The mean nearest-neighbour distance, minimum direct gap and electron affinity of 7 sheets that contain tellurium were calculated with vdW-DF-cx in SIESTA and are tabulated below.

\begin{tabular}{lrrrr}
\hline
crystal & form & mean nearest-neighbour distance (Å) & minimum direct gap (eV) & electron affinity (eV) \\
\hline
GaTe & single layer & 2.58 & 1.921 & 3.7 \\
GeBi2Te4 & 2 layers & 3.05 & 0.677 & 4.2 \\
GeSnSb4Te8 & single layer & 3.03 & 0.836 & 4.1 \\
InTe & single layer & 2.83 & 1.703 & 3.8 \\
MoTe2 & 3 layers & 2.74 & 1.042 & 4.0 \\
Bi2TeSe2 & turned 180°, Se over Te & 2.97 & 0.820 & 4.8 \\
MoTeSe & 4 layers & 2.62 & 1.238 & 3.7 \\
\hline
\end{tabular}

- Among these crystals the minimum direct gap is largest for GaTe (1.921 eV) and smallest for GeBi2Te4 (0.677 eV).
- In most cases the minimum direct gap is smaller where the electron affinity is larger.
- The tendency does not hold for InTe and MoTeSe: the electron affinity of InTe is larger (3.8 eV against 3.7 eV), while its minimum direct gap is larger (1.703 eV against 1.238 eV).